For 9 crystals of space group Pm, the table gives the effective hole mass and band gap. These are calculated values, obtained with r2SCAN+rVV10 in VASP 6.6.1. The crystal structures were relaxed beforehand with r2SCAN+D3(BJ), a different method from the one used for the values here. Unlike the other columns, the mean atomic mass comes from the formula alone and needs no calculation.

| crystal | mean atomic mass (u) | hole mass (mₑ) | band gap (eV) |
|---|---|---|---|
| WMoTeS3 | 84 | 0.9 | 1.0 |
| W2Mo2Se7S | 95 | 0.9 | 1.0 |
| ZrSeS2 | 59 | 0.6 | 1.1 |
| Ga3In5Se5S3 | 80 | 0.3 | 1.1 |
| Bi2Sb2TeSe2S3 | 104 | 0.5 | 0.5 |
| Sc2BiSbTe6 | 119 | 0.6 | 0.8 |
| Bi4Sb4TeSe5S6 | 102 | 0.5 | 0.3 |
| ZrHf3Se3S5 | 85 | 0.3 | 0.9 |
| GaIn3Te4 | 116 | 0.2 | 0.6 |

The mean atomic mass mostly runs against the band gap. Crystals whose band gap is larger generally show a lower mean atomic mass. The trend does not hold for Sc2BiSbTe6 compared with Bi4Sb4TeSe5S6. Although Sc2BiSbTe6 has the larger band gap, 0.8 eV against 0.3 eV, its mean atomic mass of 119 u is higher than the 102 u of Bi4Sb4TeSe5S6. The 3 crystals that contain antimony have a mean band gap of 0.5 eV. The others average 1.0 eV.